The table lists 19 point defects in crystals that contain silicon. For each, it gives the defect formation energy, outward shift of the neighbours and maximum shift of a host atom. The values were calculated with PET-OMat-S in UPET.

\begin{tabular}{lrrrrr}
\hline
crystal & crystal structure & defect & defect formation energy (eV) & mean outward shift of neighbours (Å) & max. shift of a host atom (Å) \\
\hline
Si3Ge3N8 & P-6 & Ge-on-Si antisite, cell of 28 atoms & 2.504 & 0.082 & 0.092 \\
MoSi2C3 & P3m1 & Si vacancy (site 2 of 2), cell of 23 atoms & 4.919 & 0.181 & 0.211 \\
Si7C & Cm & C-on-Si antisite (site 6 of 7), cell of 32 atoms & 2.584 & -0.033 & 0.676 \\
Pt8Si3Ge & C2/m & Ge-on-Pt antisite (next to 2 Ge, 6 Pt and 2 Si), cell of 24 atoms & 2.073 & 0.022 & 0.108 \\
NbSi2 & P6\_222 & Nb vacancy, cell of 26 atoms & 4.107 & -0.049 & 0.145 \\
ZrHfCu2Si4 & P4mm & Si vacancy (site 3 of 3), cell of 31 atoms & 2.021 & 0.029 & 0.062 \\
Si4Ge & Imma & Si-on-Ge antisite, cell of 30 atoms & -0.076 & -0.038 & 0.038 \\
Si5GeN8 & I-4 & N vacancy (next to 1 Ge and 2 Si), cell of 27 atoms & 3.599 & -0.047 & 0.215 \\
TiTaSi2 & R-3m & Ti-on-Ta antisite, cell of 28 atoms & -0.757 & -0.031 & 0.033 \\
YPt2Si2 & P4/nmm & Pt-on-Y antisite, cell of 30 atoms & 3.667 & -0.002 & 0.360 \\
Ti3SiC2 & P6\_3/mmc & C vacancy, cell of 47 atoms & 2.399 & 0.061 & 0.065 \\
Si3Ge3SnC & Pmm2 & Ge-on-Sn antisite, cell of 32 atoms & -0.499 & -0.133 & 0.140 \\
Mg2Si & antifluorite & Si-on-Mg antisite, cell of 24 atoms & 1.993 & -0.092 & 0.092 \\
Si6GeC3 & Cm & Si vacancy (site 5 of 6), cell of 29 atoms & 1.509 & 0.104 & 0.403 \\
SrAuSi3 & I4mm & Si vacancy (4-fold site), +0.75\% biaxial strain in the (001) plane, cell of 24 atoms & 0.249 & 0.111 & 0.134 \\
SiGe2Sn & R3m & Ge-on-Si antisite (site 2 of 2), cell of 32 atoms & -0.167 & 0.045 & 0.046 \\
BaMg2Zn2Si3 & P-4m2 & Si-on-Mg antisite, cell of 32 atoms & 0.748 & -0.078 & 0.443 \\
Si3Ge3C2 & P3m1 & C vacancy (next to 3 Ge and 1 Si), cell of 31 atoms & 0.159 & -0.159 & 0.663 \\
SiGe5 & I-4m2 & Ge-on-Si antisite, cell of 30 atoms & 0.000 & 0.049 & 0.049 \\
\hline
\end{tabular}

No clear pattern connected maximum shift of a host atom with outward shift of the neighbours among these crystals. A similar maximum shift of a host atom did not mean a similar outward shift of the neighbours. The Si vacancy in MoSi2C3 and the N vacancy in Si5GeN8 had maximum shift of a host atom values of 0.211 Å and 0.215 Å, but outward shift of the neighbours values of 0.181 Å and −0.047 Å. The outward shift of the neighbours was largest for the Si vacancy in MoSi2C3 (0.181 Å) and smallest for the C vacancy in Si3Ge3C2 (−0.159 Å). We treated neutral defects only. The energies refer to exchange of atoms with the pure elements.